The table below lists the formation energy and mean nearest-neighbour distance of 11 crystals of space group Cmmm. All values were calculated with PET-OMat-S in UPET 0.3.1.

```
crystal      formation energy (eV/atom)  mean nearest-neighbour distance (Å)
Zr3TiN4                          -1.769                               2.2380
Al2GaPd2Pt                       -0.766                               2.6555
Al6Co2Cu3Rh                      -0.474                               2.5285
HfSi                             -0.453                               2.7044
Co2NiRuSi8                       -0.385                               2.3411
VSi                              -0.309                               2.4854
NbSi                             -0.308                               2.6032
TaCo2Mo                          -0.036                               2.6558
AlW                               0.023                               2.6981
Cu3Ir                             0.121                               2.5095
NbSi3C4                           0.457                               2.0562
```

Of all entries, NbSi3C4 shows the highest formation energy, at 0.457 eV/atom, while Zr3TiN4 shows the lowest formation energy, at -1.769 eV/atom. Knowing the mean nearest-neighbour distance of a crystal in this set tells one little about its formation energy.